For 6 point defects in crystals that contain sulfur, the table reports gap between filled and empty levels and maximum shift of a host atom as obtained from calculations with LDA. These calculations were carried out in the unnamed code.

```
crystal      crystal structure                                      defect  gap between filled and empty levels (eV)  max. shift of a host atom (Å)
TiSnS4                     I-4         Ti-on-Sn antisite, cell of 30 atoms                                       1.1                          0.156
PbS                          –          S vacancy, sheet, cell of 35 atoms                                       0.6                          0.300
Hg8Te2Se3S3               P3m1  Hg vacancy (site 8 of 8), cell of 47 atoms                                       0.0                          0.482
InPS4                      I-4                 S vacancy, cell of 29 atoms                                       1.9                          0.660
Cd2HgSeS2                   Cm           Hg interstitial, cell of 37 atoms                                       0.3                          0.790
MgCdS2                    P3m1            S interstitial, cell of 37 atoms                                       1.5                          1.059
```

Across the table, the gap between filled and empty levels is largest for the S vacancy in InPS4 and smallest for the Hg vacancy in Hg8Te2Se3S3. The two values are 1.9 eV and 0.0 eV. No systematic trend links the gap between filled and empty levels to the maximum shift of a host atom in this set.